The table lists the calculated minimum optical phonon frequency and c-axis lattice thermal conductivity at 300 K of 11 crystals of space group P-4m2, obtained with r2SCAN in the unnamed code. The column for mean atomic mass reflects the formula alone, not the calculations.

| crystal | mean atomic mass (u) | min. optical phonon at Γ (cm⁻¹) | c-axis lattice thermal conductivity at 300 K (W/(m K)) |
|---|---|---|---|
| Al2GaInP4 | 45.30 | 74.42 | 22.9 |
| CdZnS2 | 60.48 | 70.12 | 13.2 |
| AlGaIn2P4 | 56.28 | 65.64 | 30.5 |
| Ga3AsP2 | 57.67 | 63.43 | 30.4 |
| ZnSnAs2 | 83.48 | 63.36 | 19.2 |
| Zn4Te3Se | 90.41 | 50.11 | 10.9 |
| InCuTe2 | 108.39 | 47.81 | 7.3 |
| Mg4Te3Se | 69.87 | 47.68 | 9.9 |
| Zn3CdSe4 | 78.05 | 44.89 | 6.1 |
| In3AsP2 | 80.22 | 43.57 | 26.8 |
| AlGaIn2Sb4 | 101.67 | 41.20 | 12.6 |

The minimum optical phonon frequency ranges from 41.20 cm⁻¹ for AlGaIn2Sb4 to 74.42 cm⁻¹ for Al2GaInP4. A higher minimum optical phonon frequency tends to go with a lower mean atomic mass. Although the minimum optical phonon frequency of ZnSnAs2 is higher than that of Mg4Te3Se (63.36 cm⁻¹ against 47.68 cm⁻¹), its mean atomic mass is higher (83.48 u against 69.87 u). The comparison of Zn4Te3Se with Zn3CdSe4 also runs counter to the tendency. The minimum optical phonon frequency of Zn4Te3Se is higher (50.11 cm⁻¹ against 44.89 cm⁻¹), while its mean atomic mass (90.41 u) is higher than that of Zn3CdSe4 (78.05 u). The mean minimum optical phonon frequency is 47.56 cm⁻¹ for the 3 crystals that contain selenium and 58.69 cm⁻¹ for the remainder. The minimum optical phonon frequency of Ga3AsP2 (63.43 cm⁻¹) is close to that of ZnSnAs2 (63.36 cm⁻¹), while the mean atomic mass is 57.67 u and 83.48 u respectively.